Here we consider 17 crystals of two elements and report their electron–phonon coupling constant, Fermi velocity and electron mean free path at 300 K, which were calculated at the r2SCAN level with the unnamed plane-wave code. The mean atomic mass is not a result of the calculations but follows directly from the chemical formula.

| crystal | structure | electron–phonon coupling λ | mean Fermi velocity (×10⁵ m/s) | mean atomic mass (u) | electron mean free path at 300 K (nm) |
|---|---|---|---|---|---|
| CuPd | R-3m | 0.13 | 6.53 | 85 | 34.7 |
| AgPd | R-3m | 0.14 | 6.80 | 107 | 46.9 |
| Au3Pt | Cu3Au type | 0.18 | 7.18 | 196 | 26.8 |
| VW3 | Fm-3m | 0.19 | 7.51 | 151 | 22.9 |
| TiPd2 | Immm | 0.22 | 4.12 | 87 | 12.4 |
| W3Mo | Fm-3m | 0.29 | 6.23 | 162 | 15.8 |
| TaPd | P4/nmm | 0.35 | 4.78 | 144 | 9.2 |
| TaPt | P4/nmm | 0.37 | 5.60 | 188 | 9.3 |
| TiW3 | Fm-3m | 0.37 | 5.87 | 150 | 9.4 |
| NbPd2 | Immm | 0.40 | 5.71 | 102 | 7.9 |
| PtRh3 | Cu3Au type | 0.44 | 4.29 | 126 | 6.3 |
| PdPt | R-3m | 0.45 | 3.52 | 151 | 6.7 |
| PdSn2 | fluorite | 0.45 | 10.25 | 115 | 10.4 |
| RhSn2 | fluorite | 0.47 | 8.92 | 113 | 9.3 |
| TaPd2 | Immm | 0.58 | 5.36 | 131 | 7.9 |
| Ta3Mo | Fm-3m | 0.69 | 6.16 | 160 | 5.1 |
| TiN | rock salt | 0.76 | 7.26 | 31 | 3.7 |

The electron mean free path at 300 K and the electron–phonon coupling constant broadly move in opposite directions: where the electron mean free path at 300 K is longer, the electron–phonon coupling constant is usually smaller. Among the departures from this tendency is PdSn2. Its electron mean free path at 300 K of 10.4 nm exceeds the 9.2 nm of TaPd, whereas its electron–phonon coupling constant (0.45) is larger than the 0.35 found for TaPd. The electron mean free path at 300 K ranges from 3.7 nm for TiN to 46.9 nm for AgPd.